# Calculated minimum optical phonon frequency, density, Young's modulus and elastic constant C12 of crystals of three elements

For 10 crystals of three elements, we report the minimum optical phonon frequency, density, Young's modulus and elastic constant C12 as obtained from calculations with PET-OMat-S, run in UPET.

<table>
<tr><th>crystal</th><th>min. optical phonon at Γ (cm⁻¹)</th><th>density (g/cm³)</th><th>Young's modulus (GPa)</th><th>C12 (GPa)</th></tr>
<tr><td>K6SeS2 (I4/mmm)</td><td>51.91</td><td>1.9</td><td>21.2</td><td>12.9</td></tr>
<tr><td>TiInAs2 (P3m1)</td><td>35.07</td><td>4.8</td><td>22.6</td><td>53.2</td></tr>
<tr><td>Hg2SeS (I-42d)</td><td>22.40</td><td>7.4</td><td>41.8</td><td>38.7</td></tr>
<tr><td>EuPbTe2 (R-3m)</td><td>45.86</td><td>7.1</td><td>49.3</td><td>19.8</td></tr>
<tr><td>SrAs2O6 (P-31m)</td><td>115.29</td><td>4.7</td><td>143.3</td><td>100.0</td></tr>
<tr><td>TaNbAl10 (P312)</td><td>127.22</td><td>4.6</td><td>186.4</td><td>53.9</td></tr>
<tr><td>Ge2PbC3 (P3m1)</td><td>77.53</td><td>7.5</td><td>229.1</td><td>61.2</td></tr>
<tr><td>FeNi2Mo (P4/mmm)</td><td>142.65</td><td>9.1</td><td>236.9</td><td>76.2</td></tr>
<tr><td>VAl3O6 (R3)</td><td>254.07</td><td>4.1</td><td>290.4</td><td>165.3</td></tr>
<tr><td>TaCo4W (F-43m)</td><td>-61.09</td><td>13.5</td><td>304.0</td><td>163.9</td></tr>
</table>

- The elastic constant C12 ranges from 12.9 GPa for K6SeS2 up to 165.3 GPa for VAl3O6.
- In general, the elastic constant C12 follows the Young's modulus: where the Young's modulus is higher, the elastic constant C12 is usually higher too.
- Set against TiInAs2, EuPbTe2 breaks the pattern: with 49.3 GPa its Young's modulus is higher than the 22.6 GPa of TiInAs2, but with 19.8 GPa its elastic constant C12 is lower than the 53.2 GPa of TiInAs2.

In the phonon tables, a negative frequency stands for an imaginary one, and its presence means that the structure is not stable in the form given.